Volume per atom and density of crystals of space group P3m1 that contain germanium

For 13 crystals of space group P3m1 that contain germanium, the table gives the volume per atom and density. The calculations used PBE as implemented in the unnamed code.

```
crystal,volume per atom (Å³),density (g/cm³)
Si4Ge,29.8,2.06
Si5Ge,21.0,2.81
Be5GeN2,9.3,3.24
Si5GeC6,10.8,3.66
Ca2Ge2N,20.6,3.86
SiGe3,22.9,4.47
MgGe2N3,12.8,4.57
Si2Ge3,19.4,4.69
SiGe3C4,11.8,5.18
SiGe5C6,11.9,5.38
Ge5Sn,22.4,5.97
Ge2SnTe3,29.8,6.02
PtSiGe3,21.8,6.73
```

The 3 crystals that contain carbon have a mean volume per atom of 11.5 Å³. The others have a mean of 21.0 Å³. Across the table, the density does not predict the volume per atom in any clear way. Density equals the mean atomic mass divided by the volume per atom. The mass is taken in u and the volume in Å³. A factor of 1.6605 then gives g/cm³.